### The maximum atomic spin moment and density of states near the Fermi level of point defects in crystals that contain manganese

Calculations with the unnamed plane-wave code at the r2SCAN level furnish the maximum atomic spin moment and density of states near the Fermi level of the 10 point defects in crystals that contain manganese collected in the following table.

| crystal | crystal structure | defect | max. spin moment of an atom (μB) | DOS within 0.4 eV of the Fermi level (states/eV per atom) |
|---|---|---|---|---|
| MnPd | CsCl type | Co-doped, cell of 32 atoms | 4.28 | 0.5 |
| MnPt8 | I4/mmm | Ni-doped, cell of 27 atoms | 4.11 | 1.0 |
| MnPtSn | half-Heusler | Zn-doped, cell of 24 atoms | 4.09 | 0.5 |
| Mn3Co2Ni7 | P2/m | Ni vacancy (site 4 of 5), cell of 23 atoms | 3.62 | 0.7 |
| Mn6ZnGeN2 | P4/mmm | Zn-on-Ge antisite, cell of 40 atoms | 3.28 | 0.5 |
| CaMn2Si4O12 | C2 | O vacancy (site 2 of 6), cell of 37 atoms | 3.27 | 0.0 |
| MnAlGe | P4/nmm | Hg-doped, cell of 24 atoms | 2.74 | 0.4 |
| MnO2 | rutile | Sn-doped, cell of 24 atoms | 2.45 | 0.0 |
| Mn2ZnO6 | P-31m | O vacancy, cell of 26 atoms | 2.44 | 0.3 |
| Mn3Al10 | P6_3/mmc | close pair of Ga dopants, cell of 26 atoms | 2.19 | 0.4 |

Consider Ni-doped MnPt8 and Zn-doped MnPtSn. Their maximum atomic spin moments are nearly equal, 4.11 μB against 4.09 μB, whereas their densities of states near the Fermi level, 1.0 states/eV per atom against 0.5 states/eV per atom, are not. In most cases, the crystal with the larger maximum atomic spin moment of a given pair is also the one with the higher density of states near the Fermi level. Compare the O vacancy in CaMn2Si4O12 with Mn3Al10 (close pair of Ga dopants): the maximum atomic spin moment is larger for the O vacancy in CaMn2Si4O12 (3.27 μB, against 2.19 μB), whereas the density of states near the Fermi level is lower (0.0 states/eV per atom, against 0.4 states/eV per atom). Those crystals that contain oxygen, 3 in number, average 0.1 states/eV per atom in density of states near the Fermi level, whereas the rest average 0.6 states/eV per atom.